Calculated longitudinal speed of sound and band gap for a set of crystals of space group Cmmm that contain silicon

Gathered in the table are 9 crystals of space group Cmmm that contain silicon, together with their longitudinal speed of sound and band gap as calculated with VASP 6.6.1 using PBE.

| crystal | longitudinal speed of sound (km/s) | band gap (eV) |
|---|---|---|
| Pt4SiGe | 4.29 | 0.0 |
| TaSi | 5.21 | 0.0 |
| Si3GeO8 | 10.25 | 3.6 |
| NbSi | 6.49 | 0.0 |
| ZrSiO4 | 9.03 | 1.4 |
| SiTeO4 | 7.51 | 0.3 |
| SiGeSn2O8 | 7.62 | 1.1 |
| Hf2SiGeO8 | 7.15 | 1.5 |
| WMoSi4 | 7.59 | 0.0 |

The data suggest that the band gap is generally larger in crystals whose longitudinal speed of sound is higher. One pair that goes against it is SiGeSn2O8 and Hf2SiGeO8. Although SiGeSn2O8 has the higher longitudinal speed of sound, 7.62 km/s compared with 7.15 km/s, its band gap of 1.1 eV is smaller than the 1.5 eV of Hf2SiGeO8. The 5 crystals that contain oxygen have a mean band gap of 1.6 eV, compared with 0.0 eV for the remainder.